# Point defects in crystals that contain aluminium: change in volume per atom, distance to the site's neighbours, substitution energy and maximum gap near the Fermi level

Here we look at 9 point defects in crystals that contain aluminium. For each one, the table gives the change in volume per atom, distance to the site's neighbours, substitution energy and maximum gap near the Fermi level, calculated with r2SCAN using VASP.

```
crystal      crystal structure                      defect  change in volume (%)  mean distance to neighbours (Å)  substitution energy (eV)  max. gap near the Fermi level (eV)
AlAgO2                P6_3/mmc   P-doped, cell of 32 atoms                 6.142                             2.49                     6.601                                0.57
Al2O3                      R3m  Pb-doped, cell of 35 atoms                 4.349                             2.29                     7.003                                2.49
YScAl4N6                    Cm   S-doped, cell of 36 atoms                 3.198                             2.32                     2.657                                2.86
LaY2AlO6                    R3  Bi-doped, cell of 30 atoms                 0.691                             2.37                     6.723                                3.57
AlAs               zinc blende  Si-doped, cell of 54 atoms                 0.138                             2.43                     2.559                                1.61
YScAlInN4                   Cm   O-doped, cell of 32 atoms                 0.006                             2.34                    -2.146                                1.81
Al2GaIn3N6                P3m1  Sc-doped, cell of 36 atoms                -0.555                             2.07                    -3.660                                0.78
Al3CuAs2Se2              P-4m2   P-doped, cell of 32 atoms                -0.699                             2.38                    -0.225                                1.35
AlGa3Sb4                  P3m1  Ge-doped, cell of 32 atoms                -1.489                             2.47                     0.644                                0.42
```

The change in volume per atom spans a range from -1.489 % for Ge-doped AlGa3Sb4 up to 6.142 % for P-doped AlAgO2. These are the smallest and largest values in the table. In this table, a higher substitution energy mostly comes with a larger change in volume per atom. We should read this as a tendency, since not every pair of crystals follows it. We can see an exception when we compare Ge-doped AlGa3Sb4 with O-doped YScAlInN4. Ge-doped AlGa3Sb4 has the higher substitution energy (0.644 eV against -2.146 eV), and yet its change in volume per atom of -1.489 % is smaller than the 0.006 % of O-doped YScAlInN4. P-doped AlAgO2 and Bi-doped LaY2AlO6 have nearly the same substitution energy, 6.601 eV and 6.723 eV, but their change in volume per atom differs clearly: 6.142 % against 0.691 %. It helps to compare groups. Among the 3 crystals that contain oxygen, the change in volume per atom averages 3.727 %, whereas the remaining crystals average 0.100 %. The defects here are neutral, and their energies are given for atoms exchanged with the pure elements.